This entry recorded the lattice parameter a, density of states near the Fermi level, c-axis phonon-limited resistivity at 300 K and product of resistivity and mean free path of 9 crystals of space group P4mm. All values were calculated at the r2SCAN level with the unnamed code. Some of these crystals exist only on paper, and calculations of this kind did not show whether all of them can be made.

```
crystal,a (Å),DOS within 0.2 eV of the Fermi level (states/eV per atom),c-axis phonon-limited resistivity at 300 K (μΩ cm),resistivity × mean free path (×10⁻¹⁶ Ω m²)
TaAl3Ru2,3.07,0.330,124.26,22.8
Al3NiCuPt,2.98,0.284,16.60,10.8
AlCu2Ag,2.98,0.254,5.86,8.5
Ni2Pd2SiGe,3.57,0.148,11.10,26.2
TiTaMo2,3.16,0.986,26.82,6.5
Al3NiRhRu,2.98,0.259,8.29,16.8
TiAlWMo,3.23,0.497,59.26,18.7
TiTaAlW,3.28,0.536,61.10,18.5
Ni2Pt2SiGe,3.59,0.121,12.59,29.1
```

Crystals with a higher c-axis phonon-limited resistivity at 300 K tended to have a higher density of states near the Fermi level as well. The tendency did not hold for TaAl3Ru2 and TiTaMo2. With a higher c-axis phonon-limited resistivity at 300 K (124.26 μΩ cm against 26.82 μΩ cm), TaAl3Ru2 nevertheless had the lower density of states near the Fermi level of the two (0.330 states/eV per atom against 0.986 states/eV per atom). No crystal in the table exceeded TaAl3Ru2 in c-axis phonon-limited resistivity at 300 K, which came to 124.26 μΩ cm, and none fell below AlCu2Ag, at 5.86 μΩ cm. Taken separately, the 3 crystals that contain tantalum averaged 70.73 μΩ cm in c-axis phonon-limited resistivity at 300 K, while the others averaged 18.95 μΩ cm.